Calculated density and volume per atom of crystals of space group P3m1

This table gives calculated values of the density and volume per atom for 11 crystals of space group P3m1. The calculations were carried out with MACE-MPA-0 in MACE 0.3.16.

```
crystal	density (g/cm³)	volume per atom (Å³)
HfTiN2	9.9	10.67
LiYSO	3.3	18.12
YGaP2	3.5	25.91
Al3Ga2BAs6	4.3	22.10
HfTa3C2N2	14.1	11.39
Cd2HgTe3	6.1	36.89
HfSi2GeS8	1.8	43.22
Si4GeSnC2	3.9	17.28
FeCoNi	8.5	11.31
W2Si3C5	7.5	11.38
InAg	8.5	21.82
```

The values of volume per atom span the interval between HfTiN2, at 10.67 Å³, and HfSi2GeS8, at 43.22 Å³. As a rule, though not without exceptions, the crystals whose density is higher are those whose volume per atom is smaller. A case that does not fit is that of Cd2HgTe3 and LiYSO. The density is 6.1 g/cm³ for Cd2HgTe3 and 3.3 g/cm³ for LiYSO, and the volume per atom is 36.89 Å³ and 18.12 Å³, so the crystal with the higher density here has the larger volume per atom. Density depends on both atomic mass and volume per atom. For Cd2HgTe3, the mean atomic mass of 134.7 u, compared with 36.0 u for LiYSO, more than offsets its larger volume per atom, so Cd2HgTe3 is the denser crystal. The same kind of departure appears when HfTa3C2N2 is compared with FeCoNi. At 14.1 g/cm³, the density of HfTa3C2N2 is higher than that of FeCoNi, which is 8.5 g/cm³, but the volume per atom of HfTa3C2N2, at 11.39 Å³, is larger than the value of 11.31 Å³ for FeCoNi. The higher density of HfTa3C2N2 compared with FeCoNi comes from its heavier atoms. Their mean mass is 96.7 u, against 57.8 u for FeCoNi, which outweighs the larger volume per atom of HfTa3C2N2. If the table is divided into the 3 crystals that contain carbon and the others, the mean volume per atom of the two groups is 13.35 Å³ and 23.75 Å³ respectively.